### Maximum shift of a host atom, defect formation energy and gap between filled and empty levels in point defects in crystals that contain bismuth

Calculations with PBEsol in VASP provide the maximum shift of a host atom, defect formation energy and gap between filled and empty levels of the 18 point defects in crystals that contain bismuth compiled below.

```
crystal      crystal structure                                                       defect  max. shift of a host atom (Å)  defect formation energy (eV)  gap between filled and empty levels (eV)
Na3BiO4                   P2/c                                 Bi vacancy, cell of 31 atoms                            0.3                        10.443                                     0.000
ScAl2BiO6                   R3                   Al vacancy (site 2 of 2), cell of 39 atoms                            0.3                         9.751                                     0.000
Bi2SO2                   P-3m1                            Bi interstitial, cell of 31 atoms                            2.7                         4.151                                     0.000
CoSnBi2O6                   R3                    O vacancy (site 2 of 2), cell of 29 atoms                            0.2                         3.698                                     0.000
Bi2SeO2                 I4/mmm                                  O vacancy, cell of 24 atoms                            0.0                         3.347                                     0.572
AgBiS2                    R-3m                            Ag interstitial, cell of 29 atoms                            0.4                         1.853                                     0.000
Bi3SbTe3Se3                  –  Te vacancy (next to 4 Bi and 2 Sb), sheet, cell of 19 atoms                            0.3                         1.805                                     0.000
Bi4P2Te5Se                P3m1                   Bi vacancy (site 1 of 4), cell of 35 atoms                            0.3                         1.536                                     0.000
BiSbTeSe2                    –  Se vacancy (next to 2 Bi and 1 Sb), sheet, cell of 19 atoms                            0.2                         1.361                                     0.383
BiFeO3                     R3c                          Fe-on-Bi antisite, cell of 30 atoms                            0.4                         1.327                                     0.485
Bi4Te5Se                     –            Te vacancy (site 2 of 3), sheet, cell of 19 atoms                            0.2                         1.254                                     0.460
BiSb3Te6                     –            Te vacancy (site 5 of 6), sheet, cell of 19 atoms                            0.2                         1.214                                     0.420
KMgBi                   P4/nmm                            Ar interstitial, cell of 25 atoms                            0.2                         1.090                                     0.503
Na2NbBiO6                   R3                    O vacancy (site 1 of 2), cell of 29 atoms                            1.0                         0.944                                     0.915
Na3BiSe4                 I-43m                                 Bi vacancy, cell of 31 atoms                            2.4                         0.433                                     0.000
InBiBr6                      –                   Bi-on-In antisite, sheet, cell of 32 atoms                            0.2                         0.330                                     2.981
BiSb3Te3S3                   –      S-on-Te antisite (site 1 of 3), sheet, cell of 20 atoms                            0.1                        -0.181                                     0.685
InBiO3                     R32                          In-on-Bi antisite, cell of 30 atoms                            0.2                        -1.129                                     1.526
```

Crystals with a higher defect formation energy tend to have a smaller gap between filled and empty levels. The O vacancy in Bi2SeO2 and the Bi vacancy in Na3BiSe4 run counter to this trend. The defect formation energy is 3.347 eV for the O vacancy in Bi2SeO2 and 0.433 eV for the Bi vacancy in Na3BiSe4, whereas the gap between filled and empty levels is 0.572 eV and 0.000 eV, so that the gap between filled and empty levels of the O vacancy in Bi2SeO2 is larger despite its higher defect formation energy. All defects are taken as neutral. Their energies are given for atoms exchanged with the pure elements.